For 16 crystals of space group I-42d, the mean nearest-neighbour distance, band gap and density were calculated with r2SCAN+D3(BJ) using the unnamed plane-wave code, and the table gives the results.

```
crystal,mean nearest-neighbour distance (Å),band gap (eV),density (g/cm³)
AgInTe2,2.78,0.593,5.93
Tl2GeTe,2.75,0.000,7.30
Hf2InPt2Sb,2.73,1.032,12.92
In2GeTe,2.69,0.251,5.53
GaCuTe2,2.57,0.814,6.01
CdSnP2,2.52,0.857,4.84
InAgS2,2.49,0.838,4.92
GaCuSe2,2.40,0.643,5.63
MgGeP2,2.37,1.690,3.04
AgGaS2,2.34,1.621,4.74
SiSe2,2.28,2.787,4.04
AlCuS2,2.26,2.267,3.55
CuBSe2,2.15,1.683,5.80
SiS2,2.13,3.365,2.36
SiO2,1.61,6.673,2.30
ZnCN2,1.41,3.893,3.41
```

Hf2InPt2Sb has the highest density, 12.92 g/cm³, while SiO2 has the lowest, 2.30 g/cm³. Crystals with a higher density mostly have a smaller band gap. Hf2InPt2Sb and In2GeTe run against this tendency: Hf2InPt2Sb has the higher density (12.92 g/cm³ against 5.53 g/cm³), yet its band gap is larger, 1.032 eV against 0.251 eV. CuBSe2 is a further exception. Its density is higher than that of CdSnP2 (5.80 g/cm³ against 4.84 g/cm³), yet its band gap is larger than that of CdSnP2 (1.683 eV against 0.857 eV).